Table of density of states near the Fermi level, defect formation energy, maximum shift of a host atom and outward shift of the neighbours for point defects in crystals that contain silicon

All values in the following table come from PBE calculations in Quantum ESPRESSO and give the density of states near the Fermi level, defect formation energy, maximum shift of a host atom and outward shift of the neighbours of 13 point defects in crystals that contain silicon.

| crystal | crystal structure | defect | DOS within 0.4 eV of the Fermi level (states/eV per atom) | defect formation energy (eV) | max. shift of a host atom (Å) | mean outward shift of neighbours (Å) |
|---|---|---|---|---|---|---|
| Al2Si | CdI2 type | Al-on-Si antisite, cell of 27 atoms | 0.4 | -0.11 | 0.057 | -0.01 |
| Ti4Si3Ge | Cmmm | Ge-on-Si antisite (next to 2 Ge, 2 Si and 8 Ti), cell of 32 atoms | 0.6 | 0.14 | 0.092 | 0.03 |
| Ti3NbSi4 | Pmmm | Ti-on-Si antisite (site 1 of 2), cell of 32 atoms | 0.7 | 0.49 | 0.168 | -0.01 |
| Cr3Si | Pm-3n | Si-on-Cr antisite, cell of 32 atoms | 0.7 | 0.49 | 0.023 | 0.01 |
| W2Si3Ge | Amm2 | Ge-on-Si antisite (next to 3 Ge, 2 Si and 5 W), cell of 36 atoms | 0.2 | 0.69 | 0.030 | 0.02 |
| Si5GeC4 | Imm2 | Si vacancy (next to 3 C), cell of 29 atoms | 0.1 | 0.70 | 1.929 | 0.04 |
| VFeCoSi | F-43m | Co-on-V antisite, cell of 32 atoms | 0.7 | 0.86 | 0.020 | 0.02 |
| Si5Ge2C3 | P3m1 | Si-on-C antisite (site 2 of 3), cell of 30 atoms | 0.2 | 1.11 | 0.514 | 0.29 |
| Pd3Pt3Si2Ge | P-62m | Si-on-Pd antisite, cell of 27 atoms | 0.3 | 1.55 | 1.216 | -0.04 |
| SiGe4Sn3 | P3m1 | Ge vacancy (next to 3 Ge and 1 Si), cell of 31 atoms | 0.3 | 1.97 | 0.300 | -0.28 |
| Si2Ge5Sn | R3m | Ge vacancy (site 2 of 5), cell of 31 atoms | 0.2 | 2.23 | 2.111 | -0.60 |
| NbSiC2 | R3m | Si vacancy, cell of 27 atoms | 0.3 | 3.28 | 0.411 | 0.37 |
| WMoSi3Ge | P4mm | Ge-on-Mo antisite, cell of 24 atoms | 0.3 | 5.12 | 0.097 | 0.06 |

Of all the crystals in the table, the Si vacancy in NbSiC2 has the largest outward shift of the neighbours at 0.37 Å, while the Ge vacancy in Si2Ge5Sn has the smallest at -0.60 Å. We could not find any clear connection between the outward shift of the neighbours and the density of states near the Fermi level in these crystals. Splitting the table helps here: the 3 crystals that contain carbon reach a mean outward shift of the neighbours of 0.23 Å, and the remaining ones -0.08 Å. All defects here are neutral, and the energies are given for atoms exchanged with the pure elements.